Computed values of the elastic constant C44 and Young's modulus are given for 13 crystals that contain zirconium. We used SevenNet-0 within SevenNet. The mean atomic mass follows from the composition. It is not an output of the calculations.

```
crystal      structure  C44 (GPa)  mean atomic mass (u)  Young's modulus (GPa)
Lu3ZrS4          Pm-3m        4.2                  93.0                  55.31
ZrSi5Ge3C3        P3m1       19.1                  40.5                  73.69
ZrTi2NbO8        I-4m2       14.2                  34.0                  88.83
ZrW3C2        P6_3/mmc       54.9                 111.1                 118.70
ZrHfGe2O6       P4/mmm       23.4                  51.1                 132.38
Zr2SN           P4/mmm       31.4                  57.1                 141.49
ZrP          rock salt       35.3                  61.1                 154.67
Zr2SeC        P6_3/mmc       67.6                  68.4                 176.89
ZrHfSeC            R3m       63.3                  90.2                 185.03
Ba2ZrTiO6         P4mm       80.7                  51.0                 197.43
KLaZr2O6        P4/mmm       63.1                  45.6                 200.99
Ba4ZrSn3O12      Im-3m       82.5                  59.4                 209.74
ZrHfCN          P4/mmm      107.4                  73.9                 328.19
```

The Young's modulus spans from 55.31 GPa for Lu3ZrS4 to 328.19 GPa for ZrHfCN. Crystals with a higher elastic constant C44 tend to have a higher Young's modulus. The trend is not strict. The trend does not hold for ZrW3C2 and Zr2SN. ZrW3C2 has an elastic constant C44 of 54.9 GPa, which is higher than the 31.4 GPa of Zr2SN. Its Young's modulus of 118.70 GPa is still lower than the 141.49 GPa of Zr2SN. The comparison of Zr2SeC with KLaZr2O6 gives another counterexample. For Zr2SeC, the elastic constant C44 is 67.6 GPa, and for KLaZr2O6, it is 63.1 GPa. Despite the higher elastic constant C44, Zr2SeC has a Young's modulus of 176.89 GPa, which is lower than the 200.99 GPa of KLaZr2O6. Averaged over the 3 crystals that contain hafnium, the Young's modulus is 215.20 GPa. The other crystals give a mean of 141.77 GPa. These calculations do not show whether all of these crystals can be made. Some exist only on paper.